# Mean nearest-neighbour distance and surface energy of films with (100) faces

Below are the mean nearest-neighbour distance and surface energy of 11 films with (100) faces. The values come from PET-MAD-S 1.6 calculations done in UPET 0.3.1, not from measurement.

```
crystal,crystal structure,film,mean nearest-neighbour distance (Å),surface energy (J/m²)
Y2Sc3N5(100),C2/m,19.1 Å,2.17,3.2
CuPt(100),C2/m,14.6 Å,2.56,2.0
Ti4NbN5(100),I4/m,10.2 Å,2.03,1.8
Al3Cu2Ir(100),Cmmm,8.4 Å,2.53,1.3
RuMoN2(100),Pnnm,7.4 Å,1.99,1.3
LaAl3Ag(100),I4mm,8.7 Å,2.72,1.2
InBAsP(100),Pmn2_1,7.4 Å,2.11,0.7
Na4ZrCO6(100),C2,4.7 Å,1.81,0.6
Ga2InAs3(100),Imm2,10.2 Å,2.47,0.6
Cd3Se2S(100),Imm2,8.6 Å,2.53,0.4
K5Br2Cl3(100),C2/m,13.3 Å,3.06,0.4
```

Sorting by the surface energy does not put the mean nearest-neighbour distance in any recognisable order here.